The 8 crystals of space group Cmmm that contain silicon below are listed with their Fermi velocities, computed by LDA in FLEUR. The geometries were taken from a prior relaxation with PBE. The mean atomic mass is not a calculated result. It follows from the chemical formula.

| crystal | mean Fermi velocity (×10⁵ m/s) | mean atomic mass (u) |
|---|---|---|
| HfSi | 4.88 | 103 |
| HfTaSi2 | 5.22 | 104 |
| VSi | 4.43 | 40 |
| TaNbSi2 | 7.30 | 83 |
| TaSi | 8.10 | 105 |
| ZrTaSi2 | 5.01 | 82 |
| TaVSi2 | 5.11 | 72 |
| ZrSi | 4.27 | 60 |

The Fermi velocity is highest for TaSi and lowest for ZrSi, at 8.10 ×10⁵ m/s and 4.27 ×10⁵ m/s respectively. The table shows a broad positive relation between mean atomic mass and Fermi velocity: a higher mean atomic mass usually accompanies a higher Fermi velocity. The trend does not hold for HfSi relative to TaVSi2: mean atomic mass 103 u against 72 u, Fermi velocity 4.88 ×10⁵ m/s against 5.11 ×10⁵ m/s. The crystal with the higher mean atomic mass thus has the lower Fermi velocity. For the 5 members that contain tantalum, the mean Fermi velocity is 6.15 ×10⁵ m/s. For all other members it is 4.53 ×10⁵ m/s.